# Calculated Young's modulus, density, volume per atom and bulk modulus for crystals of space group Pm

For 18 crystals of space group Pm I computed the Young's modulus, density, volume per atom and bulk modulus using PBEsol as implemented in VASP 6.6.1. The values are collected below.

```json
[
  {"crystal": "PdPt2IrSi4", "Young's modulus (GPa)": 221.10, "density (g/cm³)": 11.4, "volume per atom (Å³)": 14.568, "bulk modulus (GPa)": 203},
  {"crystal": "YGaIn2N4", "Young's modulus (GPa)": 127.52, "density (g/cm³)": 6.2, "volume per atom (Å³)": 14.872, "bulk modulus (GPa)": 136},
  {"crystal": "YAlIn2N4", "Young's modulus (GPa)": 126.31, "density (g/cm³)": 5.7, "volume per atom (Å³)": 14.562, "bulk modulus (GPa)": 139},
  {"crystal": "ZnCd3Te2SeS", "Young's modulus (GPa)": 41.41, "density (g/cm³)": 5.6, "volume per atom (Å³)": 28.606, "bulk modulus (GPa)": 48},
  {"crystal": "Ga6Sb3AsP2", "Young's modulus (GPa)": 89.78, "density (g/cm³)": 5.2, "volume per atom (Å³)": 24.589, "bulk modulus (GPa)": 62},
  {"crystal": "Ga2Sb2As3P", "Young's modulus (GPa)": 46.92, "density (g/cm³)": 5.2, "volume per atom (Å³)": 25.614, "bulk modulus (GPa)": 35},
  {"crystal": "Al2GaInSb3As", "Young's modulus (GPa)": 68.56, "density (g/cm³)": 4.9, "volume per atom (Å³)": 28.807, "bulk modulus (GPa)": 52},
  {"crystal": "AlIn3As2P2", "Young's modulus (GPa)": 82.81, "density (g/cm³)": 4.8, "volume per atom (Å³)": 25.314, "bulk modulus (GPa)": 65},
  {"crystal": "Al3GaSb4", "Young's modulus (GPa)": 73.03, "density (g/cm³)": 4.5, "volume per atom (Å³)": 29.126, "bulk modulus (GPa)": 53},
  {"crystal": "ZnSnS2", "Young's modulus (GPa)": 28.78, "density (g/cm³)": 4.5, "volume per atom (Å³)": 22.807, "bulk modulus (GPa)": 45},
  {"crystal": "CsKAg4IBrCl4", "Young's modulus (GPa)": 9.39, "density (g/cm³)": 4.4, "volume per atom (Å³)": 30.122, "bulk modulus (GPa)": 10},
  {"crystal": "AlInAsP", "Young's modulus (GPa)": 89.94, "density (g/cm³)": 4.3, "volume per atom (Å³)": 24.020, "bulk modulus (GPa)": 70},
  {"crystal": "Si4GeSnN8", "Young's modulus (GPa)": 216.83, "density (g/cm³)": 4.2, "volume per atom (Å³)": 11.616, "bulk modulus (GPa)": 199},
  {"crystal": "Al4Sb2AsP", "Young's modulus (GPa)": 87.95, "density (g/cm³)": 3.7, "volume per atom (Å³)": 25.324, "bulk modulus (GPa)": 64},
  {"crystal": "LiCuBrCl", "Young's modulus (GPa)": 23.73, "density (g/cm³)": 3.7, "volume per atom (Å³)": 21.026, "bulk modulus (GPa)": 36},
  {"crystal": "Al4As3P", "Young's modulus (GPa)": 100.76, "density (g/cm³)": 3.4, "volume per atom (Å³)": 22.272, "bulk modulus (GPa)": 76},
  {"crystal": "B4PN3", "Young's modulus (GPa)": 601.99, "density (g/cm³)": 3.3, "volume per atom (Å³)": 7.264, "bulk modulus (GPa)": 288},
  {"crystal": "Si10GeSn", "Young's modulus (GPa)": 136.73, "density (g/cm³)": 3.1, "volume per atom (Å³)": 21.276, "bulk modulus (GPa)": 84}
]
```

On the whole, the Young's modulus is higher where the bulk modulus is higher. An exception I find is YAlIn2N4, whose bulk modulus (139 GPa) is higher than that of Si10GeSn (84 GPa) while its Young's modulus (126.31 GPa) is lower than that of Si10GeSn (136.73 GPa). Averaged over the 4 crystals that contain nitrogen, the Young's modulus is 268.16 GPa. For the rest it is 78.64 GPa.